Crystals that contain boron and their calculated minimum optical phonon frequency, formation energy and mean nearest-neighbour distance

For 9 crystals that contain boron, the minimum optical phonon frequency, formation energy and mean nearest-neighbour distance were calculated with PET-OMat-S, using UPET, and are collected in the table that follows.

| crystal | structure | min. optical phonon at Γ (cm⁻¹) | formation energy (eV/atom) | mean nearest-neighbour distance (Å) |
|---|---|---|---|---|
| BaGa2B2 | I4/mmm | 92.1 | 0.279 | 2.461 |
| Li3Hf2Ir3B | R3m | 70.6 | -0.460 | 2.231 |
| Zr2NbMoB8 | Pmmm | 128.8 | -0.744 | 2.028 |
| Mg2ReB6 | P6/mmm | 97.8 | -0.078 | 1.978 |
| Fe4B3 | C2/c | 156.1 | -0.314 | 1.964 |
| B4Sb2PN | R3m | -239.1 | 0.459 | 1.938 |
| InBPN | R3m | 137.6 | -0.194 | 1.820 |
| ScGa2B3N6 | P3m1 | -100.4 | -0.547 | 1.705 |
| B5As2N3 | Imm2 | 184.8 | -0.212 | 1.661 |

The highest formation energy in the table belongs to B4Sb2PN (0.459 eV/atom), the lowest to Zr2NbMoB8 (-0.744 eV/atom). No clear tendency links the formation energy with the minimum optical phonon frequency in this set of crystals. The negative entries in the table are to be read as imaginary frequencies. A structure that shows such a frequency is not stable in the form considered.